# A look at minimum direct gap and effective hole mass in crystals of space group P3m1

Using GPAW and LDA, we calculated the minimum direct gap and effective hole mass for 14 crystals of space group P3m1, and the table shows the results. The crystal structures were relaxed beforehand with PBE, a different method from the one used for these values.

| crystal | minimum direct gap (eV) | hole mass (mₑ) |
|---|---|---|
| Si4GeC5 | 3.030 | 0.557 |
| GaAlN2 | 2.772 | 0.666 |
| YAl5N6 | 2.529 | 0.919 |
| Si4SnC5 | 2.510 | 0.602 |
| AlGa2N3 | 2.320 | 0.450 |
| MgPbTeSe | 1.756 | 0.496 |
| LuScBi2O6 | 1.624 | 0.500 |
| HfSi4C5 | 1.136 | 0.730 |
| Si5Ge | 1.056 | 0.190 |
| B2PN | 1.015 | 0.330 |
| Be3HgS4 | 0.836 | 0.625 |
| ScInN2 | 0.820 | 0.603 |
| InBN2 | 0.795 | 0.368 |
| Ga2InB3N6 | 0.651 | 1.012 |

In this table, effective hole mass and minimum direct gap show no clear connection. No crystal in the table exceeds the effective hole mass of Ga2InB3N6, at 1.012 mₑ, and none falls below that of Si5Ge, at 0.190 mₑ. With 0.602 mₑ and 0.603 mₑ, Si4SnC5 and ScInN2 are almost twins in effective hole mass. Their minimum direct gap is another matter: 2.510 eV for Si4SnC5, 0.820 eV for ScInN2.